Table of elastic constant C33 and elastic constant C11 for crystals of space group I4/mmm

In VASP, we ran PBEsol calculations on 12 crystals of space group I4/mmm. The table holds the resulting elastic constant C33 and elastic constant C11.

| crystal | C33 (GPa) | C11 (GPa) |
|---|---|---|
| Zr2TaP3 | 409 | 272.6 |
| HfPt2 | 332 | 245.8 |
| SrFe2P2 | 92 | 240.9 |
| Ti2Ta3 | 194 | 186.3 |
| BaBe2P2 | 121 | 162.7 |
| Sr2Mg3As2O2 | 97 | 147.1 |
| InAu2 | 237 | 115.1 |
| MgPb2SeS2 | 121 | 97.9 |
| Mg2Ag | 53 | 81.9 |
| CsAuO | 51 | 45.7 |
| KN2 | 118 | 27.4 |
| Li3In | 30 | 26.4 |

Crystals with a higher elastic constant C11 tend to have a higher elastic constant C33 as well. SrFe2P2 and InAu2 go against this tendency. The elastic constant C11 is 240.9 GPa for SrFe2P2 and 115.1 GPa for InAu2, so it is higher for SrFe2P2, but the elastic constant C33 of SrFe2P2 is lower: 92 GPa compared with 237 GPa. The highest elastic constant C33 in the table belongs to Zr2TaP3 and the lowest elastic constant C33 to Li3In.